Calculated Young's modulus, mean nearest-neighbour distance and bulk modulus for a set of crystals that contain gold

This table gives calculated values of the Young's modulus, mean nearest-neighbour distance and bulk modulus for 7 crystals that contain gold. The calculations used PET-MAD-S 1.6 and were carried out in UPET.

\begin{tabular}{lrrrr}
\hline
crystal & structure & Young's modulus (GPa) & mean nearest-neighbour distance (Å) & bulk modulus (GPa) \\
\hline
InAuSb2 & R3m & 22 & 2.707 & 51.7 \\
CuAu2Sn3 & P-3m1 & 64 & 2.717 & 81.0 \\
RbLi2Au3 & P-3m1 & 35 & 2.768 & 29.8 \\
La3Ag3AuSn4 & Cm & 84 & 2.925 & 63.6 \\
K3NaAu8 & P3m1 & 60 & 2.986 & 62.6 \\
In2Ag9Au & Cmmm & 68 & 2.925 & 81.0 \\
Zr3HfIn6Au6 & I-42m & 84 & 2.998 & 99.9 \\
\hline
\end{tabular}

The highest bulk modulus in the table belongs to Zr3HfIn6Au6, with 99.9 GPa. The lowest bulk modulus is that of RbLi2Au3, with 29.8 GPa. The table shows a tendency for the Young's modulus to increase along with the bulk modulus, such that crystals with a higher bulk modulus mostly have a higher Young's modulus. CuAu2Sn3 and La3Ag3AuSn4 do not follow the tendency. The bulk modulus is 81.0 GPa for CuAu2Sn3 and 63.6 GPa for La3Ag3AuSn4, so higher for CuAu2Sn3, while the Young's modulus of CuAu2Sn3 (64 GPa) is lower than that of La3Ag3AuSn4 (84 GPa).